## Calculated minimum direct gaps for crystals of space group P6_3/mmc that contain oxygen

Calculated values only: minimum direct gaps of 10 crystals of space group P6_3/mmc that contain oxygen, obtained with SIESTA at the AM05 level. The crystal structures were relaxed beforehand with PBEsol. The mean atomic mass is not a calculated result. It follows directly from the formula.

| crystal | mean atomic mass (u) | minimum direct gap (eV) |
|---|---|---|
| YAuO2 | 79 | 2.8 |
| K3Mo2ClO7 | 35 | 3.2 |
| LuYO3 | 62 | 3.2 |
| YAlO3 | 33 | 4.0 |
| ScGaO3 | 33 | 3.0 |
| K3Mo2IO7 | 42 | 2.7 |
| ScAuO2 | 68 | 2.1 |
| SiO2 | 20 | 6.3 |
| K3Mo2BrO7 | 39 | 3.0 |
| AlAuO2 | 64 | 1.9 |

The mean atomic mass mostly runs against the minimum direct gap here, with some exceptions. Compare YAuO2 with AlAuO2. The minimum direct gap of YAuO2 is 2.8 eV, that of AlAuO2 1.9 eV, and yet the mean atomic mass of YAuO2 (79 u) is higher than that of AlAuO2 (64 u).

Compare LuYO3 with ScGaO3 as well. The minimum direct gap of LuYO3 is larger (3.2 eV vs 3.0 eV), while the mean atomic mass of LuYO3 is higher (62 u vs 33 u). The 3 crystals that contain gold have a mean minimum direct gap of 2.3 eV. The others average 3.6 eV.